We calculated the formation energy, density and volume per atom of 8 crystals of space group Cm with PBE, using VASP 6.6.1, and collected the results in the table below. The mean atomic mass comes straight from the formula, not from the calculations.

```
crystal      formation energy (eV/atom)  density (g/cm³)  volume per atom (Å³)  mean atomic mass (u)
TiTa2Nb2C5                       -0.716              9.8                11.055                  65.6
GaAlN2                           -0.934              4.6                11.192                  31.2
Ta2Nb2AsP3                       -0.891              9.1                16.359                  89.4
Ga3Sb3As2N4                       0.257              5.8                18.594                  65.0
GaIn5As2N4                        0.050              6.2                18.939                  70.8
Al3InBP5                         -0.368              3.0                19.725                  36.1
Al3GaIn2P6                       -0.447              3.5                22.545                  47.2
Si5Ge6Sn                          0.049              4.2                23.077                  57.9
```

- TiTa2Nb2C5 has the highest density in the table, at 9.8 g/cm³. Al3InBP5 has the lowest density, at 3.0 g/cm³.
- There is a clear tendency here. Where the density is higher, the mean atomic mass is usually higher too.
- GaAlN2 and Al3GaIn2P6 are an exception. GaAlN2 has a higher density than Al3GaIn2P6 (4.6 g/cm³ and 3.5 g/cm³), but a lower mean atomic mass (31.2 u and 47.2 u).
- With a volume per atom of 22.545 Å³ against 11.192 Å³, Al3GaIn2P6 is less dense than GaAlN2. That is enough to make up for its heavier atoms.
- In the table, 3 crystals contain aluminium. Their mean density is 3.7 g/cm³, compared with 7.0 g/cm³ for the rest.

Keep in mind that some of these crystals have only been described on paper. The calculations do not tell us whether all of them can be made.